## Calculated minimum optical phonon frequency, maximum zone-centre phonon frequency without LO shift and density of states near the Fermi level, crystals of space group P4/mmm

For 10 crystals of space group P4/mmm I ran PBEsol calculations in Quantum ESPRESSO 7.5. The table gives the resulting minimum optical phonon frequency, maximum zone-centre phonon frequency without LO shift and density of states near the Fermi level.

```
crystal,min. optical phonon at Γ (cm⁻¹),"max. phonon at Γ, no LO shift (cm⁻¹)",DOS within 0.2 eV of the Fermi level (states/eV per atom)
MgAlHC,192.60,897,0.11
SrAgO2,90.55,568,0.16
TiAlN2,282.07,598,0.26
NiRuSi2,127.66,450,0.34
Zn3Ni2Cu,104.69,260,0.35
Cd2Rh,80.78,228,0.36
Al4CoPtRu2,84.82,404,0.42
FeNi,214.67,304,0.61
FePd,176.98,254,0.64
VPd,171.14,241,0.92
```

The maximum zone-centre phonon frequency without LO shift and the density of states near the Fermi level tend to move in opposite directions here. Compare Al4CoPtRu2 and Zn3Ni2Cu. The maximum zone-centre phonon frequency without LO shift of Al4CoPtRu2 is higher (404 cm⁻¹ against 260 cm⁻¹), but its density of states near the Fermi level, 0.42 states/eV per atom, is higher than that of Zn3Ni2Cu, 0.35 states/eV per atom. VPd has the highest density of states near the Fermi level in the table, 0.92 states/eV per atom. MgAlHC has the lowest, 0.11 states/eV per atom.